### Effective electron masses of crystals that contain chlorine: calculated values

The effective electron masses of 12 crystals that contain chlorine are given below. These values come from calculations with PBEsol+D3(BJ) in GPAW. The mean atomic masses require no calculation. They are taken from the formulas.

| crystal | structure | mean atomic mass (u) | electron mass (mₑ) |
|---|---|---|---|
| BaCl2 | Pnma | 69.4 | 0.65 |
| K2BrCl | R-3m | 48.4 | 0.39 |
| Cs2BrCl | P4/mmm | 95.3 | 0.51 |
| NaICl2 | R-3m | 55.2 | 0.87 |
| K4IBrCl2 | P2/m | 54.3 | 0.38 |
| NaInCl4 | R-3m | 46.6 | 0.43 |
| Cs2BrCl | R-3m | 95.3 | 0.37 |
| CaCl2 | Pnnm | 37.0 | 0.88 |
| LiICl2 | R-3m | 51.2 | 1.28 |
| CsBa2PCl2 | P-6m2 | 84.9 | 0.49 |
| ClF3 | Cmc2_1 | 23.1 | 2.92 |
| Na3ClO | Pm-3m | 24.1 | 0.35 |

Of all the crystals, ClF3 has the largest effective electron mass, with 2.92 mₑ. At the other end stands Na3ClO, with 0.35 mₑ. We look for a trend between the mean atomic mass and the effective electron mass. This table shows none.